**Table of electron affinity, minimum direct gap and ionisation energy for films that contain tin**

This table reports the electron affinity, minimum direct gap and ionisation energy of 17 films that contain tin, calculated with HSE06@PBE using GPAW. The geometries used here come from an earlier relaxation with r2SCAN.

```
crystal,crystal structure,film,electron affinity (eV),minimum direct gap (eV),ionisation energy (eV)
SiSn(11-20),wurtzite,"6.3 Å, H-capped",2.8,2.929,5.4
Si3Ge2Sn(11-20),P3m1,"8.1 Å, H-capped",3.1,1.798,4.9
Si3Sn(100),Pmn2_1,"10.1 Å, H-capped",3.4,1.575,4.9
Cs2SnCl6(111),Fm-3m,6.2 Å,3.4,4.370,7.8
GeSnN2(010),Ima2,11.5 Å,3.5,1.656,4.7
GeSnSeS(11-20),R3m,4.0 Å,3.5,2.094,5.2
Sn2TeSe(11-20),R-3m,8.7 Å,3.7,1.142,4.8
BeCdSn2P4(100),I-4,11.3 Å,3.7,1.494,5.2
MgSnAs2(110),I-42d,8.6 Å,4.0,1.747,5.5
ZnSnO3(0001),R-3,9.4 Å,4.3,3.860,8.2
SnS2(001),Fd-3m,5.3 Å,4.4,2.232,6.6
Rb2SnBr6(111),Fm-3m,18.4 Å,4.7,2.466,7.1
SnSiO4(110),C222_1,5.1 Å,5.0,4.736,9.6
Si2SnN4(010),P2_1/m,7.6 Å,5.3,1.135,6.4
Ge2SnO6(001),C2/c,5.3 Å,5.4,3.085,8.2
HfSnO4(100),Cmmm,10.1 Å,5.6,2.936,8.5
GeSnO4(001),I4_1/a,5.4 Å,6.0,3.166,9.1
```

Crystals with a higher ionisation energy tend to have a larger minimum direct gap as well. One deviation concerns Si2SnN4(010) and Si3Ge2Sn(11-20), where the ionisation energy is higher for Si2SnN4(010) (6.4 eV, compared with 4.9 eV for Si3Ge2Sn(11-20)) but the minimum direct gap of Si2SnN4(010) (1.135 eV) is smaller than that of Si3Ge2Sn(11-20) (1.798 eV). HfSnO4(100) and Cs2SnCl6(111) provide a further exception: with 8.5 eV, the ionisation energy of HfSnO4(100) is higher than the 7.8 eV of Cs2SnCl6(111), while the minimum direct gap of HfSnO4(100), at 2.936 eV, is smaller than that of Cs2SnCl6(111) (4.370 eV).